### Poisson's ratio, longitudinal speed of sound and Debye temperature across crystals that contain nickel

The following table gives Poisson's ratio, longitudinal speed of sound and Debye temperature for 14 crystals that contain nickel. The values were obtained from SevenNet-0 calculations performed with SevenNet 0.13.0.

```
crystal         structure  Poisson's ratio  longitudinal speed of sound (km/s)  elastic Debye temperature (K)
NiSi2            fluorite            0.428                                6.14                         310.11
Fe2Ni        antifluorite            0.418                                4.62                         246.83
AlNi            CsCl type            0.404                                6.09                         359.43
CoNiSiGe           Pmn2_1            0.385                                5.48                         342.71
Fe4Ni5Pt             P2/m            0.376                                4.99                         328.61
NiCu7Ag2Pt2          Pmmm            0.370                                4.17                         267.98
NiRh3          Cu3Au type            0.369                                5.74                         368.33
NiPd              WC type            0.366                                4.73                         307.10
NiPtRhRu             Pmmm            0.366                                5.04                         324.85
Fe2NiPt3             P2/m            0.365                                3.97                         256.33
NiAgIr2              P4mm            0.353                                4.10                         269.38
Fe3Ni2Pt             Cmmm            0.349                                4.55                         320.22
MnCoNi6            P4/mmm            0.343                                5.55                         407.61
NiAs2O6             P-31m            0.296                                6.41                         527.86
```

The table shows a tendency for longitudinal speed of sound and Debye temperature to increase together: where the longitudinal speed of sound is higher, the Debye temperature is mostly higher. NiSi2 and CoNiSiGe run against this tendency. The longitudinal speed of sound of NiSi2 is higher (6.14 km/s against 5.48 km/s), yet its Debye temperature is lower (310.11 K against 342.71 K). Among the crystals listed, NiAs2O6 has the highest longitudinal speed of sound (6.41 km/s) and Fe2NiPt3 the lowest (3.97 km/s). Averaged over the 5 crystals that contain platinum, the longitudinal speed of sound is 4.54 km/s. For the remaining crystals the mean is 5.43 km/s.